For each of 14 crystals that contain chlorine, the file records the maximum zone-centre phonon frequency without LO shift, elastic constant C12 and Young's modulus as calculated with PET-OMat-S using UPET 0.3.1.

```
crystal              max. phonon at Γ, no LO shift (cm⁻¹)  C12 (GPa)  Young's modulus (GPa)
Fe2NCl (P3m1)                                         598       90.8                   87.8
Y2Mn2N3Cl3 (P-6m2)                                    568       81.2                   52.2
Ni2PCl (P-4m2)                                        479       31.9                   62.4
Ni3Sn2PCl (R3m)                                       412       45.5                   74.4
LiCl (wurtzite)                                       369       19.6                   24.2
GdTaP2Cl2 (R-3m)                                      361       72.2                   38.2
BaHfPCl (R3m)                                         328       28.2                   50.1
Cs2CrAgCl6 (P-3m1)                                    292        6.7                   10.2
Cd2PCl (P3m1)                                         291       36.2                   26.6
Rb2GaTlCl6 (P4/mmm)                                   268       13.1                   21.9
NaCuCl2 (P4/mmm)                                      264       28.4                   37.8
RbBa2PCl2 (P-6m2)                                     253       20.3                   26.0
Sr3PCl3 (Pm-3m)                                       216       10.5                   54.6
NaHgCl2 (P4/mmm)                                      149       18.2                   13.8
```

The values of elastic constant C12 span from 6.7 GPa (Cs2CrAgCl6) up to 90.8 GPa (Fe2NCl). As a rule, though not without exception, a higher maximum zone-centre phonon frequency without LO shift is accompanied by a higher elastic constant C12 in this set. LiCl and Cd2PCl go against this tendency. The maximum zone-centre phonon frequency without LO shift of LiCl is higher (369 cm⁻¹ compared with 291 cm⁻¹), but its elastic constant C12, at 19.6 GPa, is lower than the 36.2 GPa of Cd2PCl.